# Effective hole mass and bulk modulus of crystals that contain oxygen

For 14 crystals that contain oxygen, the effective hole mass and bulk modulus were calculated with HSE06 using the unnamed code, and the results are collected in the table.

| crystal | structure | hole mass (mₑ) | bulk modulus (GPa) |
|---|---|---|---|
| GdGa3O6 | R3 | 2.729 | 184 |
| YGaCO | P6_3mc | 0.459 | 160 |
| GdGaO3 | R3c | 1.789 | 149 |
| YScCO | P6_3mc | 1.099 | 143 |
| YInCO | P6_3mc | 0.523 | 138 |
| TeSeO6 | R-3 | 2.200 | 136 |
| Ca2ScBiO6 | R-3 | 1.211 | 134 |
| YTaO4 | Cmc2_1 | 2.061 | 116 |
| TiGeN2O | Cc | 1.859 | 101 |
| TiGe3N4O2 | P1 | 3.320 | 91 |
| CaMg2Hg3O6 | C2/m | 1.257 | 90 |
| InSb2BrO4 | P4/mmm | 0.720 | 83 |
| Ba4CaO5 | I4/m | 0.914 | 77 |
| SbNO | I2_12_12_1 | 3.642 | 25 |

Within this set, knowing the bulk modulus of a crystal said little about its effective hole mass. Of the crystals in the table, GdGa3O6 had the highest bulk modulus, at 184 GPa, and SbNO the lowest bulk modulus, at 25 GPa. Splitting the table gave a mean bulk modulus of 164 GPa for the 3 crystals that contain gallium and of 103 GPa for the rest.